# Crystals of space group I-4m2 that contain platinum: density, maximum zone-centre phonon frequency without LO shift, minimum optical phonon frequency and lattice parameter a

The density, maximum zone-centre phonon frequency without LO shift, minimum optical phonon frequency and lattice parameter a of 6 crystals of space group I-4m2 that contain platinum were calculated with SevenNet-l3i5 in SevenNet and are listed below.

| crystal | density (g/cm³) | max. phonon at Γ, no LO shift (cm⁻¹) | min. optical phonon at Γ (cm⁻¹) | a (Å) |
|---|---|---|---|---|
| Co2PtIr | 16.084 | 214.85 | 108.78 | 3.7359 |
| CoNiPt2 | 15.641 | 199.02 | 123.10 | 3.7628 |
| CoCuPt2 | 15.579 | 191.51 | 104.69 | 3.7378 |
| AlCuPt2 | 13.847 | 229.06 | 76.04 | 3.7375 |
| NiPtGe | 11.656 | 211.82 | 92.59 | 3.8625 |
| YGa3Pt | 8.778 | 263.28 | -43.93 | 4.1211 |

YGa3Pt has the largest lattice parameter a in the table, 4.1211 Å, and Co2PtIr the smallest, 3.7359 Å. The density tends to be lower where the lattice parameter a is larger. CoNiPt2 and AlCuPt2 go against this. CoNiPt2 has the larger lattice parameter a (3.7628 Å against 3.7375 Å), yet its density is higher: 15.641 g/cm³ against 13.847 g/cm³. The phonon table uses negative numbers to denote imaginary frequencies. An imaginary frequency means the structure is unstable in the form considered.